# Table of computed minimum direct gap, mean nearest-neighbour distance and surface energy for films with (11-20) faces

The following table presents the minimum direct gap, mean nearest-neighbour distance and surface energy of 13 films with (11-20) faces, as calculated with HSE06 using VASP 6.6.1.

```
crystal           crystal structure    film  minimum direct gap (eV)  mean nearest-neighbour distance (Å)  surface energy (J/m²)
GaBN2(11-20)                   P3m1   4.3 Å                      2.8                                 1.58                  1.061
GaSiO3(11-20)                 P-31m   9.4 Å                      4.8                                 1.76                  1.185
SrGeTeO6(11-20)                P312   5.1 Å                      3.9                                 1.87                  0.987
ZnHgS2(11-20)                   R3m   7.9 Å                      2.4                                 2.35                  0.247
MgS(11-20)                 wurtzite  10.1 Å                      4.5                                 2.40                  0.588
ZnAlAsSe(11-20)                 R3m   8.0 Å                      2.8                                 2.41                  0.576
AlCdAsSe(11-20)                 R3m   6.2 Å                      1.8                                 2.45                  0.536
AlInAs2(11-20)                 P3m1   8.3 Å                      2.2                                 2.48                  0.540
SrZn2P2(11-20)                P-3m1   8.1 Å                      1.9                                 2.52                  0.711
Ge2TeSe(11-20)                  R3m   6.1 Å                      1.3                                 2.54                  0.326
Ga4CdSb4S(11-20)                R3m   8.6 Å                      1.7                                 2.56                  0.477
KZnP(11-20)                P6_3/mmc   6.1 Å                      1.8                                 2.57                  0.567
MgSnPbSe3(11-20)               P3m1   6.2 Å                      1.1                                 2.64                  0.432
```

- The values of the mean nearest-neighbour distance span the interval between 1.58 Å, found for GaBN2(11-20), and 2.64 Å, found for MgSnPbSe3(11-20).
- In general, the minimum direct gap tends to be smaller where the mean nearest-neighbour distance is larger.
- MgS(11-20) and GaBN2(11-20) do not follow the tendency. The mean nearest-neighbour distance is 2.40 Å for MgS(11-20) and 1.58 Å for GaBN2(11-20), so larger for MgS(11-20), while the minimum direct gap of MgS(11-20) (4.5 eV) is larger than that of GaBN2(11-20) (2.8 eV).
- With mean nearest-neighbour distances of 2.40 Å and 2.41 Å, MgS(11-20) and ZnAlAsSe(11-20) are nearly alike in this respect. Their minimum direct gaps, however, are 4.5 eV and 2.8 eV respectively.